## Table of mean nearest-neighbour distance, formation energy and density for crystals of space group P-3m1

I calculated the mean nearest-neighbour distance, formation energy and density of 9 crystals of space group P-3m1 with PW91, using VASP 6.6.1, and collected the results in the following table.

| crystal | mean nearest-neighbour distance (Å) | formation energy (eV/atom) | density (g/cm³) |
|---|---|---|---|
| Ti3Al2W3C4 | 2.2346 | -0.5272 | 8.9 |
| Ba3SrTa2O9 | 2.1917 | -3.0967 | 7.0 |
| Si2Sn | 2.4817 | 0.2047 | 3.9 |
| WMoN2 | 2.1860 | -0.3546 | 12.6 |
| ZrTiMo4N6 | 2.1776 | -0.7827 | 8.1 |
| Cu2AuBi3 | 2.7601 | 0.0365 | 11.2 |
| ZrHfMo4N6 | 2.2064 | -0.7384 | 9.5 |
| Ti3Nb3Al2C4 | 2.2675 | -0.7590 | 5.5 |
| Cu2AuSn3 | 2.6792 | -0.0897 | 9.0 |

I found that a larger mean nearest-neighbour distance usually went together with a higher formation energy. This did not hold for Ti3Nb3Al2C4 and WMoN2. The mean nearest-neighbour distance of Ti3Nb3Al2C4 was larger, 2.2675 Å against 2.1860 Å, yet its formation energy was lower, -0.7590 eV/atom against -0.3546 eV/atom. At the top end, the formation energy of Si2Sn was 0.2047 eV/atom. At the bottom end was Ba3SrTa2O9, with a formation energy of -3.0967 eV/atom.